Calculated minimum direct gap and energy above the bulk for sheets that contain oxygen

For 11 sheets that contain oxygen, the minimum direct gap and energy above the bulk were calculated with r2SCAN+rVV10 using the unnamed code, and the results are collected in the table.

```
crystal            form  minimum direct gap (eV)  energy above the bulk (J/m²)
Pt4SeS3O4  single layer                      1.4                          0.75
MgH2O2         4 layers                      4.1                          0.59
V2MoO8         2 layers                      1.5                          0.54
SnO            5 layers                      1.9                          0.53
CrW2MoO12  single layer                      1.4                          0.42
NiO2           3 layers                      1.7                          0.39
PdN2O6         2 layers                      1.9                          0.39
Tl2O           4 layers                      1.0                          0.39
MgMn2O8        2 layers                      1.9                          0.36
LaBiI2O2       2 layers                      1.9                          0.30
NbI2O          2 layers                      1.1                          0.26
```

The minimum direct gap ranged from 1.0 eV for Tl2O to 4.1 eV for MgH2O2, so these two crystals had the smallest and the largest minimum direct gap in the set. No clear connection between the energy above the bulk and the minimum direct gap was found in this set.